Results for point defects in crystals that contain zinc: maximum shift of a host atom, defect formation energy and outward shift of the neighbours

For 7 point defects in crystals that contain zinc, the maximum shift of a host atom, defect formation energy and outward shift of the neighbours were calculated with PET-OMat-S, using UPET, and are collected in the following table.

| crystal | crystal structure | defect | max. shift of a host atom (Å) | defect formation energy (eV) | mean outward shift of neighbours (Å) |
|---|---|---|---|---|---|
| Zn6SeS5 | P3m1 | Zn vacancy (site 1 of 6), cell of 35 atoms | 0.100 | 3.748 | 0.0 |
| Zn4TeSe3 | P-43m | Se-on-Te antisite, cell of 32 atoms | 0.127 | -0.574 | -0.1 |
| TiZn2O4 | P4_122 | Zn-on-Ti antisite, cell of 28 atoms | 0.130 | 7.913 | 0.1 |
| MgZn2O3 | P-3m1 | Zn vacancy, +3% biaxial strain in the (0001) plane, cell of 23 atoms | 0.147 | 4.351 | 0.1 |
| La4Mg3Zn | Im-3m | La vacancy, cell of 31 atoms | 0.206 | 1.724 | -0.1 |
| Mg2Zn3TeSe4 | R3m | Mg vacancy (next to 1 Se and 3 Te), cell of 39 atoms | 0.263 | 2.690 | -0.2 |
| MgZnO2 | Pmc2_1 | Mg vacancy, cell of 31 atoms | 0.336 | 8.027 | 0.2 |

The defect formation energy is highest for the Mg vacancy in MgZnO2 (8.027 eV) and lowest for the Se-on-Te antisite in Zn4TeSe3 (-0.574 eV). A tendency can be seen for the defect formation energy to be higher where the outward shift of the neighbours is larger. Against this tendency, the Se-on-Te antisite in Zn4TeSe3 has a larger outward shift of the neighbours than the Mg vacancy in Mg2Zn3TeSe4 (-0.1 Å against -0.2 Å) and still a lower defect formation energy (-0.574 eV against 2.690 eV). For the 3 crystals that contain oxygen, the mean defect formation energy is 6.764 eV. For the remaining ones, it is 1.897 eV.

Neutral defects were assumed throughout, with energies referred to exchange of atoms with the pure elements.